Point defects in crystals that contain nitrogen: change in volume per atom and distance to the site's neighbours

VASP was used with PBEsol for all entries. The table holds change in volume per atom and distance to the site's neighbours. It covers 9 point defects in crystals that contain nitrogen.

```
crystal     crystal structure                      defect  change in volume (%)  mean distance to neighbours (Å)
Al6GaN7                   R3m                    16.7% Si                -1.263                           1.8379
ZnGeN2                   R-3m  Li-doped, cell of 28 atoms                -0.691                           2.2406
Sc2GaN3                I4/mmm  Zn-doped, cell of 30 atoms                 0.412                           2.2797
Al2Ga4P3N3               P3m1  Cd-doped, cell of 36 atoms                 0.515                           2.2087
AlGa2N3                  P3m1                     8.33% O                 1.276                           2.0031
Sc4GaN5                  R-3m  In-doped, cell of 40 atoms                 1.569                           2.2512
Hf3CN2                  P-3m1                     12.5% B                 1.621                           2.2881
YSc2N3                   C2/c                     16.7% C                 1.789                           2.3482
AlInBN3                    Cm                    8.33% Si                 6.555                           2.3174
```

- The top value of the change in volume per atom belongs to AlInBN3 with 8.33% Si: 6.555 %. The bottom value belongs to Al6GaN7 with 16.7% Si: -1.263 %.
- The distance to the site's neighbours and the change in volume per atom tend to rise together. A larger distance to the site's neighbours usually comes with a larger change in volume per atom. Some crystals may not follow.
- Not every pair fits. Li-doped ZnGeN2 has the larger distance to the site's neighbours, 2.2406 Å compared with 2.0031 Å for AlGa2N3 with 8.33% O. Its change in volume per atom, -0.691 %, is smaller than the 1.276 % of AlGa2N3 with 8.33% O.